### Calculated density of states near the Fermi level, mean nearest-neighbour distance, density and band gap for crystals that contain sulfur

Below you find the density of states near the Fermi level, mean nearest-neighbour distance, density and band gap of 9 crystals that contain sulfur. None of these values were measured. They were calculated with AM05 in SIESTA.

```
crystal	structure	DOS within 0.2 eV of the Fermi level (states/eV per atom)	mean nearest-neighbour distance (Å)	density (g/cm³)	band gap (eV)
W4SN	I-4m2	0.82	2.2121	15.86	0.00
LaTiSO2	P4/mmm	0.37	2.2199	5.64	0.00
HfWS5	I4mm	0.47	2.2712	3.67	0.00
Rh3Pb2S2	R-3m	0.53	2.4723	9.93	0.00
Mg3Cu2P2S	P4/mmm	0.41	2.5168	3.83	0.00
Hf2S	P6_3/mmc	0.46	2.5961	11.44	0.00
Zr2S	P6_3/mmc	0.45	2.6166	6.01	0.00
Mg3Ag2P2S	P4/mmm	0.36	2.6494	4.43	0.00
GeS	WC type	0.30	2.7155	4.45	0.00
```

Now compare the mean nearest-neighbour distance with the density of states near the Fermi level. Crystals with a larger mean nearest-neighbour distance mostly have a lower density of states near the Fermi level. This is a tendency, not a strict rule. Be careful with this trend. For Hf2S, the mean nearest-neighbour distance is 2.5961 Å and the density of states near the Fermi level is 0.46 states/eV per atom. For LaTiSO2, the mean nearest-neighbour distance is 2.2199 Å and the density of states near the Fermi level is 0.37 states/eV per atom. Here the larger mean nearest-neighbour distance comes with a density of states near the Fermi level that is higher. Look at W4SN and LaTiSO2. They nearly share the same mean nearest-neighbour distance: 2.2121 Å against 2.2199 Å. But the density of states near the Fermi level of W4SN is 0.82 states/eV per atom, while that of LaTiSO2 is 0.37 states/eV per atom.